Results for crystals of space group P3m1: elastic constant C12, formation energy, volume per atom and minimum optical phonon frequency

For this sheet I ran MACE-MPA-0 calculations in MACE 0.3.16 on 9 crystals of space group P3m1. The table gives the resulting elastic constant C12, formation energy, volume per atom and minimum optical phonon frequency.

| crystal | C12 (GPa) | formation energy (eV/atom) | volume per atom (Å³) | min. optical phonon at Γ (cm⁻¹) |
|---|---|---|---|---|
| Al3NiPt | 95.38 | -0.787 | 15.110 | 131.1 |
| Ti2TaWN4 | 221.67 | -1.088 | 10.042 | 84.4 |
| NbMo3C2N2 | 250.42 | -0.290 | 10.500 | 75.6 |
| ScAl5N6 | 125.05 | -1.427 | 11.327 | 53.5 |
| Al2CoCu | 95.61 | -0.061 | 13.350 | 32.7 |
| Zn5CdSe3S3 | 39.70 | -0.726 | 22.960 | 30.7 |
| AlGa5Sb3As3 | 38.43 | -0.244 | 26.626 | 30.0 |
| Ni2Pt2RuSi4 | 153.37 | -0.279 | 14.894 | 26.6 |
| Ga8Sb3As3P2 | 38.47 | -0.251 | 25.260 | 25.0 |

Among these crystals, the elastic constant C12 of NbMo3C2N2 is highest, at 250.42 GPa, while that of AlGa5Sb3As3 is lowest, at 38.43 GPa. The elastic constant C12 and the volume per atom tend to move in opposite directions: where the elastic constant C12 is higher, the volume per atom is mostly smaller.

One counterexample is NbMo3C2N2 compared with Ti2TaWN4. Its elastic constant C12 is higher (250.42 GPa versus 221.67 GPa), while its volume per atom is larger (10.500 Å³ versus 10.042 Å³). Of the crystals in the table, 3 contain nitrogen. Their mean elastic constant C12 is 199.05 GPa, against 76.83 GPa for the remaining ones.